Table of Fermi velocity and minimum optical phonon frequency for crystals of space group Cmmm

Below are 10 crystals of space group Cmmm with their Fermi velocity and minimum optical phonon frequency. The values come from r2SCAN calculations run in GPAW 26.7.0. Unlike the other columns, the mean atomic mass needs no calculation. The formula fixes it.

```
crystal  mean atomic mass (u)  mean Fermi velocity (×10⁵ m/s)  min. optical phonon at Γ (cm⁻¹)
ReW                       185                           7.429                              100
TaW                       182                           6.472                              143
VW3                       151                           6.063                               99
TaGa                      125                           6.107                               63
TaCr                      116                           5.355                              212
AlW                       105                           7.413                               62
TaAl                      104                           6.302                              204
NbMo                       94                           7.758                              195
NbAl3                      43                           5.564                               47
TiAl3                      32                           4.958                               99
```

No clear trend links the minimum optical phonon frequencies to the mean atomic masses in these data. The minimum optical phonon frequency is highest for TaCr, at 212 cm⁻¹, and lowest for NbAl3, at 47 cm⁻¹.